For 18 crystals that contain selenium, this entry gives minimum direct gap and formation energy as obtained from PBEsol calculations in VASP. Mean atomic masses in the table come directly from the formulas, not from the calculations.

| crystal | structure | minimum direct gap (eV) | formation energy (eV/atom) | mean atomic mass (u) |
|---|---|---|---|---|
| ZrSnSe4 | I-4 | 1.1 | -0.5754 | 87.6 |
| MgCd2Se2S | Cmc2_1 | 1.4 | -0.8191 | 73.2 |
| RbK3Na4Se4 | P-43m | 2.0 | -1.0003 | 50.9 |
| ScSnSe2I | I-4m2 | 0.5 | -0.8879 | 89.7 |
| Zn6TeSe3S2 | Pm | 0.9 | -0.6422 | 68.4 |
| Sn2SeS3 | R-3m | 0.6 | -0.4240 | 68.8 |
| Zn4Se3S | P-43m | 1.4 | -0.6957 | 66.3 |
| Mg5SeS4 | I-4m2 | 2.9 | -1.3692 | 32.9 |
| Mg2CdTe2Se | P3m1 | 1.1 | -0.7800 | 82.5 |
| Mg6Te5Se | Cm | 2.2 | -0.8804 | 71.9 |
| CsScSe2 | R-3m | 1.9 | -1.5974 | 84.0 |
| Cd5HgSeS5 | Cm | 0.6 | -0.5345 | 83.5 |
| Ge5Te2Se2S | R3m | 0.4 | -0.1734 | 80.8 |
| Pb5TeSe4 | C2/m | 0.3 | -0.5005 | 147.9 |
| Zr3TiSe8 | P-43m | 0.3 | -1.0402 | 79.4 |
| In2HgSe4 | Aem2 | 0.3 | -0.4228 | 106.6 |
| Pb5TeSeS3 | R3m | 0.3 | -0.5026 | 133.9 |
| NaInSe2 | I4/mcm | 1.4 | -0.7757 | 73.9 |

Crystals with a higher mean atomic mass tend to have a smaller minimum direct gap. Compared with Sn2SeS3, CsScSe2 has a higher mean atomic mass, 84.0 u against 68.8 u. Even so, its minimum direct gap of 1.9 eV is larger than that of Sn2SeS3, 0.6 eV.

Similar mean atomic mass does not imply similar minimum direct gap: CsScSe2 (84.0 u, 1.9 eV) and Cd5HgSeS5 (83.5 u, 0.6 eV) show this. Averaged over the 4 crystals that contain magnesium, the minimum direct gap is 1.9 eV, against 0.9 eV for the rest.